This section reports band gap and lattice parameter a of 6 crystals of space group R-3m that contain lead, computed with optB88-vdW in CP2K.

```json
[
  {"crystal": "SnPbI4", "band gap (eV)": 2.0, "a (Å)": 4.6237},
  {"crystal": "Pb2TeSe", "band gap (eV)": 0.6, "a (Å)": 4.5698},
  {"crystal": "PbBi2Te4", "band gap (eV)": 0.5, "a (Å)": 4.5525},
  {"crystal": "Pb2SeS", "band gap (eV)": 0.5, "a (Å)": 4.3586},
  {"crystal": "NaPb", "band gap (eV)": 0.0, "a (Å)": 3.6178},
  {"crystal": "HgPbTe2", "band gap (eV)": 0.0, "a (Å)": 4.5551}
]
```

The lattice parameter a ranges from 3.6178 Å for NaPb to 4.6237 Å for SnPbI4. A larger lattice parameter a mostly goes with a larger band gap in this set. The tendency does not hold for HgPbTe2 compared with Pb2SeS. With a larger lattice parameter a (4.5551 Å, against 4.3586 Å for Pb2SeS), HgPbTe2 has a smaller band gap, 0.0 eV against 0.5 eV. Averaged over the 3 crystals that contain tellurium, the lattice parameter a is 4.5591 Å, against 4.2000 Å for the remaining crystals.